For 12 crystals of three elements, PySCF calculations at the PW91 level give the effective hole mass and band gap shown below. Before these calculations, each structure was relaxed with PBE. As a rule, band gaps calculated with PW91 fall below measured values.

\begin{tabular}{lrrr}
\hline
crystal & structure & hole mass (mₑ) & band gap (eV) \\
\hline
Cs4TeSe5 & Cm & 2.160 & 0.7 \\
Cs4Te5Se & Cm & 1.853 & 0.4 \\
ZrGeO4 & Cmmm & 1.788 & 1.2 \\
Si3SnS8 & C2 & 1.698 & 2.2 \\
Cs2TeSe2 & Cmc2\_1 & 1.517 & 0.7 \\
Sr3CaSe4 & Cmmm & 0.403 & 2.5 \\
B4P3N & P-43m & 0.286 & 0.7 \\
Al2SbAs & Pmc2\_1 & 0.229 & 0.9 \\
CaPbTe2 & P4/mmm & 0.134 & 1.1 \\
Pb5Te4S & I4/mmm & 0.131 & 0.5 \\
CaPbS2 & P4/mmm & 0.121 & 0.8 \\
TlPbI3 & cubic perovskite & 0.120 & 1.3 \\
\hline
\end{tabular}

The band gap does not follow the effective hole mass in any clear way. Of all entries, Sr3CaSe4 has the largest band gap (2.5 eV) and Cs4Te5Se the smallest (0.4 eV).